Electron affinity, minimum direct gap, ionisation energy and energy above the bulk for single layers

I computed electron affinity, minimum direct gap, ionisation energy and energy above the bulk for 10 single layers with vdW-DF-C09, using SIESTA 5.4.2. The results are in the table.

```
crystal,electron affinity (eV),minimum direct gap (eV),ionisation energy (eV),energy above the bulk (J/m²)
Sn3Se2S4,5.421,0.92,6.3,0.4
BiSbTe3,4.286,1.09,5.2,0.5
ZrHf2S6,5.268,1.11,6.3,0.5
MoTe2,3.880,1.12,5.0,0.5
PtSe2,4.512,1.50,5.8,0.5
PbO,1.777,2.63,4.4,0.4
MoSnO5,5.830,2.70,8.1,0.7
ZnMoO4,4.762,3.05,7.7,0.6
SnO,2.258,3.20,5.3,0.6
YIO,2.829,3.95,6.3,0.3
```

Crystals with a higher ionisation energy mostly have a larger electron affinity too. ZnMoO4 and Sn3Se2S4 go against this. ZnMoO4 has the higher ionisation energy (7.7 eV against 6.3 eV), yet its electron affinity is smaller: 4.762 eV against 5.421 eV. The tendency fails likewise for SnO and MoTe2. Of the two, SnO has the higher ionisation energy (5.3 eV versus 5.0 eV), but its electron affinity is smaller, at 2.258 eV versus 3.880 eV. The ionisation energy hardly differs between BiSbTe3 (5.2 eV) and SnO (5.3 eV). The electron affinity does: 4.286 eV against 2.258 eV.